This table holds calculated density, formation energy and mean nearest-neighbour distance for 10 crystals of space group I4/mmm. The calculations used PBEsol and were run in VASP 6.6.1. The mean atomic mass is fixed by the formula of each crystal, so it is not an output of the calculations.

```
crystal      density (g/cm³)  formation energy (eV/atom)  mean atomic mass (u)  mean nearest-neighbour distance (Å)
Zr2W3N5                 12.5                       -0.73                  80.4                                 2.16
Hf2Cd                   12.4                       -0.11                 156.5                                 3.03
Ta2VC3                  12.0                       -0.59                  74.8                                 2.13
Ru2Ge3                   9.8                       -0.10                  84.0                                 2.59
CrCd2O4                  7.1                       -1.30                  48.7                                 1.98
MgIn2O4                  6.5                       -1.56                  45.4                                 1.96
Ba3Zr2O7                 6.1                       -3.27                  58.9                                 2.26
Rb2HgO2                  5.6                       -1.08                  80.7                                 2.29
Sr3Co2Br2O5              5.4                       -2.00                  51.7                                 2.25
Rb5Sr2Bi3                4.4                       -0.53                 123.0                                 3.66
```

The highest formation energy in the table belongs to Ru2Ge3 (-0.10 eV/atom), the lowest to Ba3Zr2O7 (-3.27 eV/atom). The mean atomic mass and the formation energy tend to move together in this set: crystals with a higher mean atomic mass usually have a higher formation energy. The tendency does not hold for Ba3Zr2O7 and CrCd2O4. With 58.9 u against 48.7 u, Ba3Zr2O7 has the higher mean atomic mass, but its formation energy, -3.27 eV/atom, is lower than that of CrCd2O4, -1.30 eV/atom. I found a further exception in Rb2HgO2 and Ta2VC3. The mean atomic mass of Rb2HgO2 is higher (80.7 u versus 74.8 u for Ta2VC3), but its formation energy is lower than that of Ta2VC3 (-1.08 eV/atom versus -0.59 eV/atom).